### Computed outward shift of the neighbours and defect formation energy, zirconium vacancies

For 13 zirconium vacancies, the table shows outward shift of the neighbours and defect formation energy. These are results of SevenNet-l3i5 calculations run in SevenNet 0.13.0.

| crystal | crystal structure | defect | mean outward shift of neighbours (Å) | defect formation energy (eV) |
|---|---|---|---|---|
| Zr2SiGeO8 | I-4 | Zr vacancy (site 1 of 2), cell of 23 atoms | 0.13 | 16.130 |
| ZrHfO4 | Cmmm | Zr vacancy, cell of 23 atoms | 0.19 | 15.991 |
| ZrO2 | Ccce | Zr vacancy, +2% biaxial strain in the (110) plane, cell of 23 atoms | 0.17 | 15.745 |
| Zr2HfTiO8 | P-42m | Zr vacancy, cell of 23 atoms | 0.29 | 15.652 |
| Zr3PbO4F6 | Fm-3m | Zr vacancy, cell of 27 atoms | 0.15 | 15.484 |
| ZrSO | P4/nmm | Zr vacancy, cell of 23 atoms | 0.22 | 8.680 |
| ZrTa2C3 | P-3m1 | Zr vacancy, cell of 23 atoms | 0.04 | 5.488 |
| ZrTa5C6 | P-3m1 | Zr vacancy, cell of 47 atoms | 0.04 | 5.416 |
| ZrTaS4 | – | Zr vacancy, sheet, cell of 35 atoms | −0.01 | 4.415 |
| ZrHfTiN3 | P3m1 | Zr vacancy, cell of 23 atoms | 0.06 | 2.715 |
| Zr2CuSb3 | P-4m2 | Zr vacancy, cell of 23 atoms | −0.07 | 2.243 |
| ZrTiH2 | Pmmm | Zr vacancy, cell of 31 atoms | −0.04 | 1.976 |
| ZrN | NiAs type | Zr vacancy, cell of 35 atoms | 0.12 | 0.295 |

As a rule, though with exceptions, a crystal with a larger outward shift of the neighbours here also has a higher defect formation energy. One exception: the Zr vacancy in ZrSO has a larger outward shift of the neighbours than the Zr vacancy in Zr2SiGeO8, 0.22 Å against 0.13 Å, but a lower defect formation energy, 8.680 eV against 16.130 eV. The Zr vacancy in ZrN is another exception. It has the larger outward shift of the neighbours (0.12 Å against −0.01 Å for the Zr vacancy in ZrTaS4), yet its defect formation energy is lower, at 0.295 eV against 4.415 eV.

Only neutral defects are considered. Atoms added or removed are exchanged with the pure elements.